### Table of band gaps for crystals that contain oxygen

The band gaps shown for these 12 crystals that contain oxygen come from PBEsol calculations run in ABINIT 10.8.3. All structures come from an earlier relaxation with PBE. The column of mean atomic mass is taken from the formula of each crystal.

| crystal | band gap (eV) | mean atomic mass (u) |
|---|---|---|
| TiSiO4 (I4_1md) | 1.507 | 23.3 |
| ScInO3 (I4/mcm) | 1.554 | 41.6 |
| BaTiO3 (cubic perovskite) | 1.691 | 46.6 |
| BaSrTi2O6 (Fm-3m) | 1.721 | 41.7 |
| SnO2 (P3_121) | 1.840 | 50.2 |
| PbSb2O6 (P-31m) | 1.889 | 60.7 |
| BaTiO3 (C222_1) | 2.136 | 46.6 |
| BaMgTi2O6 (Pmm2) | 2.564 | 35.3 |
| SiGeO4 (P2_1/c) | 2.590 | 27.5 |
| ScAlO3 (I4/mcm) | 2.779 | 24.0 |
| NaNbO3 (R3c) | 2.823 | 32.8 |
| LuBO3 (R-3c) | 4.808 | 46.8 |

In this table, the mean atomic mass and the band gap show no clear relation. For BaTiO3 (C222_1) and LuBO3, the mean atomic mass is close, at 46.6 u and 46.8 u. The band gap, at 2.136 eV and 4.808 eV, is not. At 4.808 eV, the band gap of LuBO3 is the largest in the table. That of TiSiO4, at 1.507 eV, is the smallest.